### Lattice parameter c, mean nearest-neighbour distance and density, calculated for crystals of space group C2/c that contain chlorine

For each of 6 crystals of space group C2/c that contain chlorine, the table gives the lattice parameter c, mean nearest-neighbour distance and density as calculated with PBEsol in Quantum ESPRESSO 7.5.

```
crystal  c (Å)  mean nearest-neighbour distance (Å)  density (g/cm³)
Hg2P3Cl   7.58                               2.4116             6.79
CaCoCl5   8.96                               2.3018             2.97
CaNiCl5   9.47                               2.3072             2.95
CaCrCl5   9.04                               2.3656             2.66
CaVCl5    9.10                               2.3857             2.56
CaTiCl5   9.25                               2.4243             2.45
```

As a tendency, a higher density goes with a smaller lattice parameter c. Compare CaNiCl5 with CaVCl5: the density is 2.95 g/cm³ against 2.56 g/cm³, so higher for CaNiCl5, while the lattice parameter c of CaNiCl5 is larger, 9.47 Å against 9.10 Å. CaNiCl5 has the largest lattice parameter c (9.47 Å), while Hg2P3Cl has the smallest lattice parameter c (7.58 Å).